Below are the effective electron mass and band gap of 6 crystals of space group R3, each calculated with LDA using FLEUR. All calculations start from structures relaxed with PBE.

```
crystal,electron mass (mₑ),band gap (eV)
AlIn3O6,0.189,1.5
MgZnSn2O6,0.222,1.7
CaCdSn2O6,0.241,1.6
Al3InO6,0.353,3.4
Lu2AlGaO6,0.370,3.9
ScAl2BiO6,0.624,2.9
```

Of all entries, Lu2AlGaO6 shows the largest band gap, 3.9 eV. At the other end is AlIn3O6, with 1.5 eV. As a rule, the effective electron mass is larger where the band gap is larger, with some exceptions. Compare MgZnSn2O6 with CaCdSn2O6: MgZnSn2O6 has the larger band gap (1.7 eV versus 1.6 eV), but an effective electron mass (0.222 mₑ) that is smaller than that of CaCdSn2O6 (0.241 mₑ).